Computed formation energy, lattice parameter a and band gap for crystals of space group P4/mcc that contain oxygen

Calculated values of formation energy, lattice parameter a and band gap for 8 crystals of space group P4/mcc that contain oxygen are collected in the table. The calculations used PBE in VASP. The mean atomic mass needs no calculation of the crystal, since the formula fixes it.

| crystal | mean atomic mass (u) | formation energy (eV/atom) | a (Å) | band gap (eV) |
|---|---|---|---|---|
| NbO4 | 31 | -1.100 | 4.4636 | 0.0 |
| Sr2TiSnO6 | 44 | -2.675 | 5.6458 | 2.4 |
| NbRuPb2O6 | 70 | -1.584 | 5.6745 | 0.0 |
| Sr2ZrTiO6 | 41 | -3.216 | 5.6753 | 2.5 |
| Sr2ZrRuO6 | 46 | -2.549 | 5.7012 | 0.0 |
| Sr2HfTaO6 | 63 | -3.114 | 5.7522 | 0.0 |
| Sr2ZrSnO6 | 48 | -2.772 | 5.7762 | 3.2 |
| Sr2ZrHfO6 | 54 | -3.356 | 5.7976 | 3.8 |

Looking at the lattice parameter a alone, the range runs from 4.4636 Å for NbO4 to 5.7976 Å for Sr2ZrHfO6. As a rule, a larger lattice parameter a goes with a lower formation energy in this table. Against the trend, the formation energy of Sr2ZrSnO6 (-2.772 eV/atom) is higher than that of Sr2ZrTiO6 (-3.216 eV/atom), even though the lattice parameter a of Sr2ZrSnO6 is larger, 5.7762 Å against 5.6753 Å. NbRuPb2O6 and Sr2ZrTiO6 have nearly the same lattice parameter a, 5.6745 Å and 5.6753 Å, yet clearly different values of formation energy: -1.584 eV/atom and -3.216 eV/atom.

With PBE, calculated band gaps usually come out smaller than measured values. Not all of these crystals are known to exist outside calculations. Results of this kind do not show which ones can be made.